Density and volume per atom across crystals of space group P6/mmm

Here are 9 crystals of space group P6/mmm with their density and volume per atom. The values come from PBE calculations run in VASP 6.6.1. The mean atomic mass is taken from the formula, not from any of the calculations.

```
crystal  density (g/cm³)  mean atomic mass (u)  volume per atom (Å³)
Sr2V                 3.9                  75.4                  31.8
CuSn3                6.0                 104.9                  29.2
NaS6                 1.9                  30.8                  27.1
Na2Ta                5.7                  75.6                  21.9
Ta2Hg               16.1                 187.5                  19.4
AlRh2                8.8                  77.6                  14.6
ZnSn2N3              6.5                  57.5                  14.6
Li2Ta                7.8                  64.9                  13.8
Cu2Rh                9.9                  76.7                  12.9
```

Going up in density, the volume per atom mostly goes down: a higher density tends to come with a smaller volume per atom. Ta2Hg doesn't fit that tendency. Its density is higher than that of Li2Ta (16.1 g/cm³ against 7.8 g/cm³), yet its volume per atom is larger (19.4 Å³ against 13.8 Å³). Heavier atoms are what make Ta2Hg denser than Li2Ta: a mean atomic mass of 187.5 u versus 64.9 u. That outweighs the larger volume per atom of Ta2Hg, since density is just mean atomic mass over volume per atom.